Results for crystals that contain boron: band gaps

The table below lists the band gaps of 8 crystals that contain boron, which I calculated with r2SCAN+D4 in VASP. The crystal structures had been relaxed with PBE+D3(BJ) before these calculations. The mean atomic mass was derived from the formula rather than from the runs.

```
crystal  structure  band gap (eV)  mean atomic mass (u)
AlB5N6       P-6m2            3.9                    14
AlB7N8        Imm2            3.4                    13
AlBN2           R3            2.6                    16
AlB3As4       Imm2            0.7                    45
AlB2N3       P-6m2            0.0                    15
AlB2P3       P-6m2            0.0                    24
AlB2As3      P-6m2            0.0                    46
AlB2Sb3      P-6m2            0.0                    69
```

Averaged over the 4 crystals that contain nitrogen, the band gap was 2.5 eV. For the others the mean was 0.2 eV. The mean atomic mass and the band gap tended to move in opposite directions: where the mean atomic mass was higher, the band gap was mostly smaller. AlB3As4 and AlB2N3 did not fit this. The mean atomic mass of AlB3As4 was higher (45 u against 15 u), but its band gap was larger, 0.7 eV against 0.0 eV.